# Calculated density of states near the Fermi level and mean nearest-neighbour distance of crystals that contain barium

The table covers 11 crystals that contain barium. Each row gives density of states near the Fermi level and mean nearest-neighbour distance as calculated with HSE06, using the unnamed code.

| crystal | DOS within 0.2 eV of the Fermi level (states/eV per atom) | mean nearest-neighbour distance (Å) |
|---|---|---|
| BaSi2 (CdI2 type) | 0.20 | 2.73 |
| BaNaTa2O6 (P4/mmm) | 0.15 | 2.17 |
| BaScO3 (cubic perovskite) | 0.70 | 2.26 |
| BaTaO3 (cubic perovskite) | 0.19 | 2.21 |
| KBaHf2O6 (Fm-3m) | 0.52 | 2.26 |
| Ba2LiRuO6 (Fm-3m) | 0.47 | 2.09 |
| Ba3Cu (Cmmm) | 0.99 | 3.26 |
| Ba3Ni (Cmmm) | 0.73 | 3.09 |
| Ba3Co (Cmmm) | 0.56 | 3.00 |
| BaNbO3 (cubic perovskite) | 0.20 | 2.21 |
| BaGa3Pt (I4mm) | 0.40 | 2.73 |

As a rule, though not a strict one, a crystal with a higher density of states near the Fermi level also has a larger mean nearest-neighbour distance. Ba2LiRuO6 and BaSi2 go against this: Ba2LiRuO6 has the higher density of states near the Fermi level (0.47 states/eV per atom against 0.20 states/eV per atom), yet its mean nearest-neighbour distance is smaller, 2.09 Å against 2.73 Å. The density of states near the Fermi level is highest for Ba3Cu, at 0.99 states/eV per atom, and lowest for BaNaTa2O6, at 0.15 states/eV per atom.

Calculations of this kind cannot show that all of these crystals can be made. Some of them exist only on paper.